# Crystals of space group R3m: lattice parameter a and formation energy

The table contains 12 crystals of space group R3m together with their lattice parameter a and formation energy, which were calculated with PBE+D3 in VASP.

```
crystal     a (Å)  formation energy (eV/atom)
SiGe9        4.05                      0.0135
Al2GaInSb4   4.44                     −0.1316
BiSbTe3      4.38                     −0.1839
AgInTe2      4.61                     −0.2145
Ga2AsP       3.95                     −0.3902
Al2AsP       3.95                     −0.5510
In2SeS       3.98                     −0.5612
Ga2SeS       3.70                     −0.6520
Zn2SeS       3.91                     −0.7796
Be3CdSeS3    3.60                     −0.8142
Al2SeS       3.66                     −0.8151
ZnBe3SeS3    3.56                     −0.9209
```

Crystals with a higher formation energy tended to have a larger lattice parameter a as well. This did not hold for SiGe9 and AgInTe2. The formation energy of SiGe9 was higher, 0.0135 eV/atom against −0.2145 eV/atom, yet its lattice parameter a was smaller, 4.05 Å against 4.61 Å. At the top end, the lattice parameter a of AgInTe2 was 4.61 Å. At the bottom end was ZnBe3SeS3, with a lattice parameter a of 3.56 Å.